# Table of formation energy and mean nearest-neighbour distance for crystals of 5 elements

The formation energy and mean nearest-neighbour distance given here for 11 crystals of 5 elements come from PBEsol calculations in Quantum ESPRESSO.

```
crystal,formation energy (eV/atom),mean nearest-neighbour distance (Å)
Ca6As2IBr3Cl2 (Pmm2),-1.8933,2.87
RbKInCuCl6 (R-3m),-1.3777,2.67
BeCdSnPbAs4 (I-4),-0.0367,2.40
CoNi2PtSi2Ge2 (Pm),-0.4783,2.31
YInMoGeS8 (I-4m2),-0.5914,2.29
Zr2HfMoC2N2 (Cm),-0.8004,2.23
Y2Sc4GaInN8 (Fmm2),-1.4456,2.19
HfZnGeSnO6 (R3),-1.9911,2.06
TiRuWMoO8 (Pm),-2.0599,1.93
Li4Zr2SiGeO10 (P-4m2),-2.6496,1.83
ZrHfSiGeO8 (I-4m2),-2.9425,1.76
```

The highest formation energy belongs to BeCdSnPbAs4 (-0.0367 eV/atom), the lowest formation energy to ZrHfSiGeO8 (-2.9425 eV/atom). Crystals with a larger mean nearest-neighbour distance mostly have a higher formation energy. Ca6As2IBr3Cl2 is an exception: its mean nearest-neighbour distance is larger than that of YInMoGeS8 (2.87 Å against 2.29 Å), yet its formation energy is lower (-1.8933 eV/atom against -0.5914 eV/atom). Mean formation energy: -2.4108 eV/atom for the 4 crystals that contain oxygen, -0.9462 eV/atom for the rest.